## Calculated density, band gap, Debye temperature and volume per atom of crystals that contain titanium

The following table gives calculated values of density, band gap, Debye temperature and volume per atom for 12 crystals that contain titanium. The calculations were carried out in the unnamed code at the HISS level. These results say nothing about whether all of the crystals can be made, and some of them have so far existed only on paper.

```
crystal	density (g/cm³)	band gap (eV)	elastic Debye temperature (K)	volume per atom (Å³)
TiPtGe (half-Heusler)	10.2	1.7	355.9	17.18
TiAlAg2 (P4/mmm)	7.1	0.0	282.0	16.91
Ti4NiPt3Ge4 (P-43m)	9.4	1.1	384.3	16.53
Ti2NiPtGe2 (P-4m2)	8.6	0.6	417.8	15.86
Ti4Ni3PtGe4 (P-43m)	7.8	0.4	459.3	15.19
TiAlPt2 (P4/mmm)	13.3	0.0	374.4	14.52
TiNiGe (half-Heusler)	6.9	0.8	519.3	14.46
TiMnIrGe (F-43m)	11.6	1.7	506.6	13.11
HfTi2C3 (Immm)	8.0	0.0	765.8	10.78
Ti2SiGeO8 (I-4m2)	4.6	5.3	694.7	9.83
TiZn2GeO6 (R3)	6.0	5.2	683.0	9.65
Ti2VC3 (Immm)	5.4	0.0	1033.1	9.38
```

A general tendency emerges from the data, in that a lower Debye temperature is usually found in crystals with a larger volume per atom. One pair that departs from this trend is Ti2NiPtGe2 and TiAlPt2. Although the volume per atom of Ti2NiPtGe2 is larger (15.86 Å³ compared with 14.52 Å³), its Debye temperature of 417.8 K is higher than the 374.4 K found for TiAlPt2. The same kind of deviation also occurs for HfTi2C3 relative to TiZn2GeO6, where a larger volume per atom (10.78 Å³ versus 9.65 Å³) is accompanied by a Debye temperature that is higher (765.8 K versus 683.0 K). Within the table, Ti2VC3 has the highest Debye temperature, at 1033.1 K, while TiAlAg2 has the lowest, at 282.0 K. For the 5 crystals that contain platinum, the mean Debye temperature is 398.3 K, and for all other crystals in the table it is 640.6 K.